## Results for point defects in crystals that contain sulfur: change in volume per atom and distance to the site's neighbours

This table holds calculated values of change in volume per atom and distance to the site's neighbours for 11 point defects in crystals that contain sulfur. The calculations used LAK and were run in VASP 6.6.1.

```
crystal    crystal structure                                           defect  change in volume (%)  mean distance to neighbours (Å)
PdS                   P4_2/m                                         12.5% Au                  1.56                            2.405
LaCuSO                  Cmme  25% Mg, +0.5% biaxial strain in the (110) plane                  2.16                            2.428
ZnS              zinc blende                                         12.5% Au                  1.80                            2.476
ZnHgSeS                   Cm  25% Au, −3% biaxial strain in the (10-10) plane                  1.87                            2.570
SnS2                   Fd-3m                                           25% Mg                 −0.48                            2.605
MnCu2SnS4              I-42m                                           25% Br                 10.28                            2.784
ScS                rock salt                                         12.5% Se                  2.21                            2.801
Pb6SeS5                 C2/m                                         16.7% Bi                  1.85                            2.984
CdS              zinc blende                                          12.5% I                  7.65                            3.006
Cd3SeS2                P-3m1                                           25% Bi                  7.95                            3.261
Rb2S            antifluorite                                            25% I                 11.20                            3.751
```

The table shows a tendency for the change in volume per atom to rise along with the distance to the site's neighbours. Compare SnS2 with 25% Mg and LaCuSO with 25% Mg: the distance to the site's neighbours is 2.605 Å for SnS2 with 25% Mg and 2.428 Å for LaCuSO with 25% Mg, while the change in volume per atom is −0.48 % and 2.16 %. Against the tendency, the change in volume per atom of SnS2 with 25% Mg is smaller. No crystal in the table exceeds the change in volume per atom of Rb2S with 25% I, and none falls below that of SnS2 with 25% Mg. The distance to the site's neighbours barely separates MnCu2SnS4 with 25% Br (2.784 Å) from ScS with 12.5% Se (2.801 Å), while the change in volume per atom does: 10.28 % against 2.21 %.